**Sheets that contain copper: electron affinity, band gap and layer spacing**

The following 7 sheets that contain copper were calculated with PBE+D3(BJ), using GPAW. For each crystal the table shows the electron affinity, band gap and layer spacing.

```
crystal,form,electron affinity (eV),band gap (eV),layer spacing (Å)
InCuP2Se6,2 layers,4.8,0.8,6.41
CuTe2Cl,3 layers,4.5,0.6,5.30
AlCuI4,3 layers,4.3,0.5,6.63
CuAgI2,2 layers,3.5,1.4,6.21
CuCl,2 layers,3.4,2.4,5.77
LiCuBr2,2 layers,3.3,2.1,5.33
CuI,5 layers,3.0,1.6,6.28
```

Of all the crystals listed, CuCl has the largest band gap, at 2.4 eV. The smallest value belongs to AlCuI4, at 0.5 eV. The band gap and the electron affinity tend to move in opposite directions here: a larger band gap usually comes with a smaller electron affinity. Compare InCuP2Se6 with AlCuI4. Although InCuP2Se6 has the larger band gap (0.8 eV versus 0.5 eV), its electron affinity of 4.8 eV is larger than the 4.3 eV of AlCuI4. Likewise, CuCl has a larger band gap than CuI (2.4 eV and 1.6 eV), but its electron affinity is larger than that of CuI: 3.4 eV for CuCl compared with 3.0 eV for CuI.